### Calculated mean nearest-neighbour distance and surface energy of films with (10-10) faces that contain copper

This table holds calculated mean nearest-neighbour distance and surface energy for 7 films with (10-10) faces that contain copper. The method is PBE, the program Quantum ESPRESSO 7.5.

| crystal | crystal structure | film | mean nearest-neighbour distance (Å) | surface energy (J/m²) |
|---|---|---|---|---|
| CuPt(10-10) | R-3m | 6.3 Å | 2.590 | 1.80 |
| CoCu(10-10) | P-3m1 | 8.7 Å | 2.454 | 1.83 |
| CuCl(10-10) | wurtzite | 10.0 Å | 2.278 | -0.13 |
| NiCu2Ag(10-10) | P-3m1 | 4.6 Å | 2.471 | 1.12 |
| Al3Cu2(10-10) | P-3m1 | 7.2 Å | 2.486 | 1.39 |
| InCuO2(10-10) | R-3m | 4.8 Å | 1.883 | 1.28 |
| Al2Cu(10-10) | CdI2 type | 7.5 Å | 2.496 | 1.00 |

At 2.590 Å, the mean nearest-neighbour distance of CuPt(10-10) is the largest in the table. At 1.883 Å, that of InCuO2(10-10) is the smallest. Across this table, mean nearest-neighbour distance and surface energy are not clearly related.